# Estimated Vickers hardness and Debye temperature across crystals of two elements

This brief covers 11 crystals of two elements. For each, it gives estimated Vickers hardness and Debye temperature. The values come from LAK calculations run in VASP.

```
crystal             estimated Vickers hardness (GPa)  elastic Debye temperature (K)
BN (zinc blende)                                  62                           1958
SiC (zinc blende)                                 32                           1214
BP (zinc blende)                                  27                           1125
BAs (zinc blende)                                 21                            709
SnC (zinc blende)                                 14                            492
GaP (wurtzite)                                    10                            495
SiGe (zinc blende)                                10                            486
AlP (zinc blende)                                  9                            594
SiSn (zinc blende)                                 7                            343
AlSb (zinc blende)                                 5                            306
InP (wurtzite)                                     4                            281
```

At the top of the Debye temperature range is BN, with 1958 K. At the bottom is InP, with 281 K. Sorting by Debye temperature roughly sorts by estimated Vickers hardness too. The crystals with a higher Debye temperature mostly show a higher estimated Vickers hardness. AlP goes against this trend. Its Debye temperature is higher than that of SnC, 594 K against 492 K. Yet its estimated Vickers hardness is lower, 9 GPa against 14 GPa. The 3 crystals that contain boron have a mean Debye temperature of 1264 K. The others average 526 K.